### Table of band gap, lattice parameter a and density for crystals with the zinc-blende structure

I ran optB86b-vdW calculations in VASP 6.6.1 for 11 crystals with the zinc-blende structure, and the table collects their band gap, lattice parameter a and density.

```
crystal  band gap (eV)  a (Å)  density (g/cm³)
BeS               3.14   4.87            2.365
AlAs              1.48   5.71            3.638
AlSb              1.24   6.20            4.144
BAs               1.20   4.81            5.120
SiGe              0.59   5.57            3.809
CdTe              0.56   6.56            5.658
InP               0.46   5.92            4.666
GaAs              0.23   5.71            5.172
SnAs              0.00   6.40            4.896
InSb              0.00   6.58            5.523
InAs              0.00   6.14            5.435
```

Of all entries, CdTe has the highest density, at 5.658 g/cm³, and BeS has the lowest, at 2.365 g/cm³. As a rule, the higher the density, the smaller the band gap, although the trend is not strict. One exception is CdTe: its density is higher than that of SnAs (5.658 g/cm³ against 4.896 g/cm³), yet its band gap is larger (0.56 eV against 0.00 eV). I also found BAs and InP going against it. With 5.120 g/cm³ against 4.666 g/cm³, BAs has a higher density than InP, while its band gap of 1.20 eV is larger than that of InP, which is 0.46 eV. BAs 5.120 g/cm³, AlAs 3.638 g/cm³, GaAs 5.172 g/cm³, InAs 5.435 g/cm³: here the density shows no steady trend down the group.